Here you will find 10 sheets that contain molybdenum, each with its energy above the bulk, layer spacing, density of states near the Fermi level and work function as calculated in the unnamed code at the PBE+D3(BJ) level.

<table>
<tr><th>crystal</th><th>form</th><th>energy above the bulk (J/m²)</th><th>layer spacing (Å)</th><th>DOS within 0.2 eV of the Fermi level (states/eV per atom)</th><th>work function (eV)</th></tr>
<tr><td>NbMoS4</td><td>3 layers</td><td>0.625</td><td>5.87</td><td>0.50</td><td>6.07</td></tr>
<tr><td>ReMoSe4</td><td>3 layers</td><td>0.609</td><td>6.40</td><td>0.41</td><td>4.20</td></tr>
<tr><td>ReW2MoS8</td><td>2 layers</td><td>0.608</td><td>6.04</td><td>0.45</td><td>4.08</td></tr>
<tr><td>MoTe2</td><td>2 layers</td><td>0.607</td><td>6.68</td><td>0.31</td><td>4.43</td></tr>
<tr><td>VMoS4</td><td>2 layers</td><td>0.607</td><td>5.90</td><td>0.54</td><td>5.97</td></tr>
<tr><td>WMoTe4</td><td>4 layers</td><td>0.595</td><td>6.77</td><td>0.26</td><td>4.38</td></tr>
<tr><td>ReMoS4</td><td>4 layers</td><td>0.594</td><td>6.02</td><td>0.47</td><td>4.43</td></tr>
<tr><td>ReMo4S10</td><td>2 layers</td><td>0.593</td><td>6.01</td><td>0.37</td><td>4.23</td></tr>
<tr><td>Cr2MoS6</td><td>2 layers</td><td>0.585</td><td>5.55</td><td>0.53</td><td>5.64</td></tr>
<tr><td>Ta4MoS10</td><td>2 layers</td><td>0.579</td><td>5.96</td><td>0.50</td><td>5.89</td></tr>
</table>

Crystals with a larger work function mostly have a smaller layer spacing. It does not hold for WMoTe4 and ReW2MoS8. Here the crystal with the larger work function, WMoTe4 (4.38 eV against 4.08 eV), is also the one whose layer spacing is larger (6.77 Å against 6.04 Å).

Likewise, MoTe2 does not follow the pattern relative to ReMo4S10. Its work function is larger (4.43 eV, compared with 4.23 eV for ReMo4S10), and yet its layer spacing of 6.68 Å is larger than the value of 6.01 Å for ReMo4S10. Looking at the work function, ReW2MoS8 is at the low end of the table with 4.08 eV and NbMoS4 at the high end with 6.07 eV. For the 4 crystals that contain rhenium, the mean work function is 4.24 eV, while the other crystals average 5.40 eV.